This table covers 8 ruthenium-doped crystals. It shows substitution energy and density of states near the Fermi level. Each value is an r2SCAN result from VASP 6.6.1.

```
crystal,crystal structure,defect,substitution energy (eV),DOS within 0.4 eV of the Fermi level (states/eV per atom)
WSi2,I4/mmm,"Ru-doped, cell of 27 atoms",3.119,0.31
Fe2CoGe,F-43m,"Ru-doped, cell of 32 atoms",0.825,0.62
LaCu2Ge2,I4/mmm,"Ru-doped, cell of 25 atoms",0.106,0.34
AlFe3,Fm-3m,"Ru-doped, cell of 32 atoms",0.219,0.77
HfTi3C2N2,P4/mmm,"Ru-doped, cell of 32 atoms",4.026,0.32
TiNbO4,Pmma,"Ru-doped, cell of 24 atoms",5.429,0.18
Nb2MoCN2,P-6m2,"Ru-doped, cell of 24 atoms",2.959,0.37
ThOs2Si2,I4/mmm,"Ru-doped, cell of 25 atoms",-0.411,0.45
```

Look at substitution energy and density of states near the Fermi level side by side. A higher substitution energy usually comes with a lower density of states near the Fermi level. Ru-doped Fe2CoGe goes against this. Its substitution energy is higher than that of Ru-doped LaCu2Ge2, 0.825 eV against 0.106 eV. Yet its density of states near the Fermi level is higher: 0.62 states/eV per atom against 0.34 states/eV per atom. Look also at Ru-doped AlFe3 and Ru-doped ThOs2Si2. With 0.219 eV, Ru-doped AlFe3 has the higher substitution energy of the two, while Ru-doped ThOs2Si2 has −0.411 eV. In density of states near the Fermi level, though, Ru-doped AlFe3 comes out higher, with 0.77 states/eV per atom against 0.45 states/eV per atom for Ru-doped ThOs2Si2. Ru-doped AlFe3 has the highest density of states near the Fermi level in the table, at 0.77 states/eV per atom. Ru-doped TiNbO4 has the lowest density of states near the Fermi level, at 0.18 states/eV per atom.

Two points about the defects. They are neutral, and their energies assume atoms are exchanged with the pure elements.